Table of formation energy and density of states near the Fermi level for crystals that contain selenium

Below are PBEsol values of formation energy and density of states near the Fermi level for 13 crystals that contain selenium, all calculated with VASP 6.6.1.

| crystal | structure | formation energy (eV/atom) | DOS within 0.2 eV of the Fermi level (states/eV per atom) |
|---|---|---|---|
| Y4Te2Se | R-3m | −1.280 | 0.897 |
| V2Se5 | I4/mmm | −0.152 | 0.749 |
| VGaSe4 | Cmmm | −0.347 | 0.571 |
| TiSe | Pnma | −1.209 | 0.546 |
| ZrSeSN2 | I-4m2 | −0.182 | 0.529 |
| Zr2SeN | R-3m | −1.588 | 0.434 |
| La2NiSiSe6 | P4/mmm | −0.940 | 0.406 |
| MnCuTeSe | R3m | −0.108 | 0.323 |
| AuBiSe2 | R-3m | −0.134 | 0.271 |
| Sr2ZrTiSe6 | P4/mmm | −1.360 | 0.266 |
| GaSe | I4/mmm | −0.397 | 0.218 |
| ZnHgTeSe | Amm2 | −0.141 | 0.216 |
| Cd2SnTeSe2 | Immm | −0.385 | 0.207 |

The highest formation energy in the table belongs to MnCuTeSe (−0.108 eV/atom), the lowest formation energy to Zr2SeN (−1.588 eV/atom). Knowing the density of states near the Fermi level of a crystal here says little about its formation energy. The mean formation energy is −1.043 eV/atom among the 3 crystals that contain zirconium and −0.509 eV/atom among the rest. AuBiSe2 and Sr2ZrTiSe6 have nearly the same density of states near the Fermi level, 0.271 states/eV per atom and 0.266 states/eV per atom, but their formation energy differs clearly, −0.134 eV/atom against −1.360 eV/atom.